## Elastic constant C44, mean nearest-neighbour distance, Young's modulus and Debye temperature, crystals that contain lutetium

Calculated elastic constant C44, mean nearest-neighbour distance, Young's modulus and Debye temperature of 9 crystals that contain lutetium. Method r2SCAN, program unnamed.

```
crystal     structure  C44 (GPa)  mean nearest-neighbour distance (Å)  Young's modulus (GPa)  elastic Debye temperature (K)
Lu2C             R-3m         23                               2.4038                  112.0                            258
Lu3PbS4         Pm-3m         25                               2.7636                  110.1                            269
Lu2O3           P-4m2         25                               2.2156                  130.5                            318
LuGaIn2O6       P-6m2         70                               2.0646                  160.4                            406
Lu2Si3N4O3    P-42_1m         84                               1.7798                  256.2                            581
Lu2AlGaO6          R3         87                               1.9631                  227.8                            490
LuNbSi2O8       I-4m2        102                               1.7100                  272.7                            642
LuAl3O6            R3        108                               1.8966                  289.4                            673
LuGaO3         P6_3cm        115                               1.9782                  225.5                            474
```

Where Young's modulus is higher, mean nearest-neighbour distance is mostly smaller. An exception is LuAl3O6: its Young's modulus is higher than that of Lu2Si3N4O3 (289.4 GPa against 256.2 GPa), yet its mean nearest-neighbour distance is larger (1.8966 Å against 1.7798 Å). Mean nearest-neighbour distance ranges from 1.7100 Å for LuNbSi2O8 to 2.7636 Å for Lu3PbS4.